These 10 crystals that contain zinc are listed with their volume per atom and density, which we calculated with PET-OMat-S in UPET 0.3.1. The mean atomic mass is not a calculated result. It follows directly from the formula.

```
crystal                mean atomic mass (u)  volume per atom (Å³)  density (g/cm³)
MgTi2ZnO6 (R3)                         28.1                10.629             4.40
ZnCdMo2O8 (P2)                         41.5                12.251             5.62
Sr2ZnTeO6 (C2/m)                       46.4                13.091             5.89
Mg2ZnCdO4 (P-4m2)                      36.3                13.354             4.51
ZnRhIrGe (F-43m)                      108.3                14.092            12.76
Zn2GeAsP (P4mm)                        61.9                20.903             4.91
Y2ZnPt (P4/mmm)                       109.6                22.149             8.21
ZnCd2Se3 (I2_12_12_1)                  87.9                24.659             5.92
ZnHgTeS (R3m)                         106.4                28.036             6.30
MgZnTe2 (R3m)                          86.2                32.045             4.47
```

Crystals with a higher mean atomic mass tend to have a larger volume per atom as well, though not in every case. The trend fails for ZnRhIrGe and MgZnTe2. ZnRhIrGe leads in mean atomic mass, 108.3 u to 86.2 u, and yet its volume per atom of 14.092 Å³ is smaller than the 32.045 Å³ of MgZnTe2. Looking at volume per atom, the range runs from 10.629 Å³ for MgTi2ZnO6 up to 32.045 Å³ for MgZnTe2.